**Point defects in crystals that contain tellurium compared by density of states near the Fermi level, outward shift of the neighbours, maximum shift of a host atom and defect formation energy**

Listed below are 9 point defects in crystals that contain tellurium together with their density of states near the Fermi level, outward shift of the neighbours, maximum shift of a host atom and defect formation energy, as calculated in VASP 6.6.1 at the rev-vdW-DF2 level.

```
crystal     crystal structure                                              defect  DOS within 0.4 eV of the Fermi level (states/eV per atom)  mean outward shift of neighbours (Å)  max. shift of a host atom (Å)  defect formation energy (eV)
TiWMo2Te8                P3m1   Ti-on-Mo antisite (site 1 of 2), cell of 36 atoms                                                       0.46                                  0.02                          0.068                          -0.6
TiMoTe2Se2               P3m1  Te-on-Se antisite (next to 3 Mo), cell of 24 atoms                                                       0.46                                  0.05                          0.054                           0.5
Hf3Te3Se2S               P3m1                  Se-on-S antisite, cell of 36 atoms                                                       0.23                                  0.04                          0.045                           0.5
Sn2TeSe2S                  Pm                         S vacancy, cell of 23 atoms                                                       0.35                                  0.24                          0.246                           1.2
PtTeSe                  P-3m1                        Se vacancy, cell of 23 atoms                                                       0.39                                  0.10                          0.210                           1.7
PtMoTe4                 P-6m2  Pt-on-Te antisite (next to 3 Mo), cell of 24 atoms                                                       0.55                                 -0.09                          0.126                           2.3
NbWTe4                  P-6m2   W-on-Te antisite (next to 3 Nb), cell of 24 atoms                                                       0.27                                 -0.20                          0.216                           3.6
HfTeSe                   P3m1                        Se vacancy, cell of 26 atoms                                                       0.41                                  0.33                          0.327                           3.8
HfMoTeSe3                P3m1                 Te-on-Mo antisite, cell of 24 atoms                                                       0.59                                  0.18                          0.243                           3.9
```

Of the crystals listed, the Se vacancy in HfTeSe has the largest maximum shift of a host atom (0.327 Å) and the Se-on-S antisite in Hf3Te3Se2S the smallest (0.045 Å). The defect formation energy and the maximum shift of a host atom tend to rise together: a higher defect formation energy mostly goes with a larger maximum shift of a host atom. The trend does not hold for the Pt-on-Te antisite in PtMoTe4 and the S vacancy in Sn2TeSe2S. Although the defect formation energy of the Pt-on-Te antisite in PtMoTe4 is higher (2.3 eV against 1.2 eV), its maximum shift of a host atom of 0.126 Å is smaller than the 0.246 Å of the S vacancy in Sn2TeSe2S. Of the crystals in the table, 4 contain molybdenum. Their maximum shift of a host atom averages 0.123 Å, against 0.209 Å for the others. For the defects, which are neutral, the energies are quoted relative to exchanging atoms with the pure elements.